## Computed refractive index at 589 nm, median optical transition energy, onset of strong absorption and extinction coefficient at 193 nm across crystals of three elements

The table lists the refractive index at 589 nm, median optical transition energy, onset of strong absorption and extinction coefficient at 193 nm of 7 crystals of three elements, calculated with r2SCAN (shifted to the QSGW gap) in VASP.

| crystal | structure | refractive index at 589 nm | median optical transition energy (eV) | onset of absorption above 10 per μm (eV) | extinction coefficient at 193 nm |
|---|---|---|---|---|---|
| MgSiAs2 | I-42d | 3.212 | 5.03 | 3.04 | 2.5 |
| Ge3PbTe4 | R3m | 5.124 | 2.51 | 1.26 | 2.0 |
| GeSiO3 | cubic perovskite | 2.414 | 7.79 | 4.17 | 1.6 |
| GeCO4 | I-4 | 1.579 | 16.89 | 10.15 | 0.0 |
| SiGeO4 | I-4 | 1.430 | 17.35 | 10.69 | 0.0 |
| PbTiO3 | P4mm | 2.276 | 8.93 | 5.67 | 0.9 |
| TiGeO3 | cubic perovskite | 2.876 | 6.04 | 4.07 | 2.4 |

The extinction coefficient at 193 nm and the refractive index at 589 nm mostly rise together across the table. Compare MgSiAs2 with Ge3PbTe4: the extinction coefficient at 193 nm is 2.5 against 2.0, while the refractive index at 589 nm is 3.212 against 5.124, so MgSiAs2 has the lower refractive index at 589 nm despite the higher extinction coefficient at 193 nm.